This table covers 11 films that contain zinc. Their ionisation energy, band gap and electron affinity were calculated in VASP at the r2SCAN level. Structural relaxation was done separately, with LDA.

```
crystal	crystal structure	film	ionisation energy (eV)	band gap (eV)	electron affinity (eV)
MgZn2S3(010)	–	12 Å, S at the surface	6.227	3.29	2.94
MgZn3CdS5(11-20)	R3m	3.8 Å	6.284	3.06	3.22
MgZnSe2(11-20)	R3m	6.1 Å	6.033	2.83	3.20
MgZnO2(11-20)	R3m	4.8 Å	5.584	2.46	3.12
ZnTe(110)	zinc blende	10.6 Å	5.301	2.04	3.26
ZnCd2Hg3Te6(010)	Cm	6.7 Å	5.385	1.80	3.58
MgZn2TeS2(010)	–	12 Å, Te at the surface	4.709	1.70	3.01
ZnS(10-10)	P6_3mc	10.8 Å	5.299	1.59	3.71
ZnCdPF(11-20)	P-6m2	8.1 Å	5.319	1.51	3.81
Mg2ZnO3(100)	P2_1/m	5.1 Å	6.607	1.42	5.19
LiZnSb(11-20)	P6_3mc	8.7 Å	4.120	0.87	3.25
```

In this set, the band gap is largest for MgZn2S3(010) (3.29 eV) and smallest for LiZnSb(11-20) (0.87 eV). Broadly, a larger band gap goes with a smaller electron affinity in this set.

Despite a band gap of 3.06 eV, larger than the 1.70 eV of MgZn2TeS2(010), MgZn3CdS5(11-20) has an electron affinity of 3.22 eV, which is larger than the 3.01 eV of MgZn2TeS2(010). Here too the tendency fails, for ZnS(10-10) and LiZnSb(11-20). ZnS(10-10) has the larger band gap (1.59 eV against 0.87 eV), and still its electron affinity is larger (3.71 eV against 3.25 eV for LiZnSb(11-20)). Taken as a group, the 6 crystals that contain magnesium have a mean band gap of 2.46 eV, while the others have one of 1.56 eV.